## Refractive index and mean nearest-neighbour distance in crystals that contain tellurium

For 7 crystals that contain tellurium, the refractive index and mean nearest-neighbour distance given below were calculated with PBEsol using the unnamed code.

| crystal | long-wavelength refractive index | mean nearest-neighbour distance (Å) |
|---|---|---|
| AlGa3Te2S4 (Cm) | 2.58 | 2.34 |
| Ga4Te2SeS3 (Cm) | 2.64 | 2.36 |
| Ga2TeSeS (Cc) | 2.67 | 2.38 |
| GaInTeS2 (Cc) | 2.57 | 2.39 |
| Mg4Te3Se (Pm) | 2.34 | 2.68 |
| Sr4TeS3 (Pm-3m) | 2.29 | 3.08 |
| SrTe (rock salt) | 2.49 | 3.30 |

Among these crystals the mean nearest-neighbour distance is largest for SrTe (3.30 Å) and smallest for AlGa3Te2S4 (2.34 Å). The mean nearest-neighbour distance broadly runs against the refractive index: crystals whose refractive index is higher mostly have a smaller mean nearest-neighbour distance. Ga2TeSeS departs from this: its refractive index is higher than that of AlGa3Te2S4 (2.67 against 2.58), yet its mean nearest-neighbour distance is larger (2.38 Å against 2.34 Å).

Some of these crystals exist only on paper, and calculations of this kind cannot show whether all of them can be made.